Mean nearest-neighbour distance, formation energy and band gap for a set of crystals that contain aluminium

Listed here are 11 crystals that contain aluminium with their mean nearest-neighbour distance, formation energy and band gap, calculated with MS2 in VASP. The calculations say nothing about whether each of these crystals can be made. Some are known only on paper.

```
crystal                    mean nearest-neighbour distance (Å)  formation energy (eV/atom)  band gap (eV)
AlGaO3 (cubic perovskite)                                1.962                       −1.71            0.0
AlInAsN (R3m)                                            2.128                       −0.45            0.0
Y2AlInN4 (I-4m2)                                         2.160                       −1.05            1.7
Al3Ga2AsP4 (Imm2)                                        2.375                       −0.59            1.8
AlAu2 (I4/mmm)                                           2.720                       −0.37            0.0
Y2ScAl2N5 (R3m)                                          2.021                       −1.36            2.4
CaAl2 (I4/mmm)                                           2.933                       −0.12            0.0
Sr2VAlO6 (Fm-3m)                                         2.050                       −3.03            1.5
AlRu3Mo2 (P4/mmm)                                        2.622                       −0.18            0.0
YAlO3 (cubic perovskite)                                 1.991                       −3.46            3.2
AlAgS2 (I-42d)                                           2.329                       −0.81            2.4
```

Of all entries, CaAl2 has the largest mean nearest-neighbour distance (2.933 Å). AlGaO3 has the smallest (1.962 Å). The mean nearest-neighbour distance and the formation energy tend to rise together. For AlAgS2 and AlInAsN the order is not as expected. AlAgS2 has a larger mean nearest-neighbour distance (2.329 Å against 2.128 Å) and a lower formation energy (−0.81 eV/atom against −0.45 eV/atom). Although AlGaO3 and YAlO3 have similar mean nearest-neighbour distances, 1.962 Å and 1.991 Å, their formation energies of −1.71 eV/atom and −3.46 eV/atom are clearly different.